Volume per atom and density across crystals of space group Imm2

The table lists the volume per atom and density of 15 crystals of space group Imm2, calculated with PBE in VASP 6.6.1.

```
crystal      volume per atom (Å³)  density (g/cm³)
Al2B3PN4                    8.900            3.235
ZnSiO3                      9.060            5.186
Mg4Zn3O7                    9.855            4.878
Zr2SiGeO8                  11.026            5.160
Ta2NbCo12Mo                11.833           11.033
Zr3HfC2N2                  12.486            8.382
BaCaTi2O6                  12.882            4.758
BaSrHf2O6                  14.396            7.820
AlCuAg                     14.799            7.420
Hf2CoNi2Si4                15.575            7.648
LiYAlSi2                   19.157            3.103
Ga3In2As3N2                20.275            5.664
Mg2ZnIn                    21.532            4.411
In2S3                      27.913            3.877
GaIn4Sb5                   35.147            5.376
```

The density ranges from 3.103 g/cm³ for LiYAlSi2 to 11.033 g/cm³ for Ta2NbCo12Mo. Across these crystals, the volume per atom does not follow the density in any clear way.

Mean atomic mass divided by volume per atom gives the density. If the mass is in u and the volume in Å³, the result times 1.6605 is the density in g/cm³. We split the table: the 3 crystals that contain hafnium average 7.950 g/cm³ in density, the others 5.342 g/cm³.